### Crystals of space group I4/mmm that contain chlorine: mean nearest-neighbour distance and minimum direct gap

For 7 crystals of space group I4/mmm that contain chlorine, the table gives mean nearest-neighbour distance and minimum direct gap. The values come from r2SCAN calculations that I run in the unnamed code.

```
crystal      mean nearest-neighbour distance (Å)  minimum direct gap (eV)
Na5BrCl4                                  2.7945                      5.6
ZnPb2Cl6                                  2.6576                      3.4
SrPb2Cl6                                  2.7776                      2.9
Ba3In2Cl2O5                               2.4481                      3.0
CdPb2Cl6                                  2.7342                      3.2
Li5BrCl4                                  2.5256                      6.8
CsAuCl3                                   2.6133                      0.8
```

The mean nearest-neighbour distance ranges from 2.4481 Å for Ba3In2Cl2O5 up to 2.7945 Å for Na5BrCl4. The mean nearest-neighbour distance tells you little about the minimum direct gap here. The two show no clear link in this table.